## Table of maximum atomic spin moment, Fermi velocity, formation energy and volume per atom for crystals of space group R-3m

This table holds the maximum atomic spin moment, Fermi velocity, formation energy and volume per atom that I calculated for 12 crystals of space group R-3m. The calculations were done with PBEsol in VASP.

```
crystal  max. spin moment of an atom (μB)  mean Fermi velocity (×10⁵ m/s)  formation energy (eV/atom)  volume per atom (Å³)
MnFe                                 0.23                             3.2                       0.021                  10.1
CrNi3                                0.32                             2.5                       0.046                  10.5
Ce2AsP                               0.42                             1.1                      −1.403                  24.3
CoNiRu2                              1.00                             3.5                       0.173                  12.0
MnW                                  1.18                             3.8                       0.376                  13.6
VAgTe2                               2.02                             1.7                      −0.057                  22.9
MnCo3                                2.67                             2.6                       0.115                  10.9
KNdTe2                               2.99                             0.5                      −1.335                  36.3
TbLuTe2                              5.51                             1.3                      −1.330                  27.6
LaSm                                 5.61                             1.1                       0.014                  33.3
Gd2SeS                               6.72                             3.0                      −2.079                  22.4
GdGa                                 6.84                             4.7                      −0.399                  24.7
```

In most cases I see a larger maximum atomic spin moment go along with a larger volume per atom. Ce2AsP and MnCo3 are an exception. Ce2AsP has the larger volume per atom (24.3 Å³ against 10.9 Å³). Yet its maximum atomic spin moment is smaller, at 0.42 μB against 2.67 μB. Ce2AsP and GdGa have nearly the same volume per atom (24.3 Å³ and 24.7 Å³), but clearly different maximum atomic spin moments: 0.42 μB and 6.84 μB.